## Calculated lattice parameter b and volume per atom for crystals of space group P2/m that contain carbon

We ran PBE calculations in VASP for 15 crystals of space group P2/m that contain carbon, and the table gives their lattice parameter b and volume per atom. PBE usually gives volumes slightly larger than measured ones, and so densities slightly too low.

```
crystal     b (Å)  volume per atom (Å³)
CaIn2C2    3.5453                18.491
ZrTaC2     3.2408                12.044
AgAuB4C4   2.7396                11.801
TlAgB4C4   2.7706                12.648
TaNbW2C4   3.1346                10.855
TiTaNb2C4  3.1445                11.001
InAgB4C4   2.7954                11.410
Nb2Mo2CN3  2.9597                10.446
Li3HgB4C4  2.7581                 9.544
TiTaC2     3.1237                10.738
AlAgB4C4   2.7686                 9.687
Si3C       3.4082                15.142
CaGa2C2    3.2789                14.988
GaAgB4C4   2.7776                10.598
HfTaC2     3.2215                11.809
```

For the volume per atom, the two ends of the table are Li3HgB4C4 at 9.544 Å³ and CaIn2C2 at 18.491 Å³. There is a tendency for the volume per atom to be larger in crystals whose lattice parameter b is larger.

Compare Nb2Mo2CN3 with AgAuB4C4. With 2.9597 Å, Nb2Mo2CN3 has a larger lattice parameter b than AgAuB4C4 (2.7396 Å), and still its volume per atom of 10.446 Å³ is smaller than that of AgAuB4C4, which is 11.801 Å³. The volume per atom shows no steady trend along TiTaC2 10.738 Å³, ZrTaC2 12.044 Å³, HfTaC2 11.809 Å³, although only one element is replaced, down its group.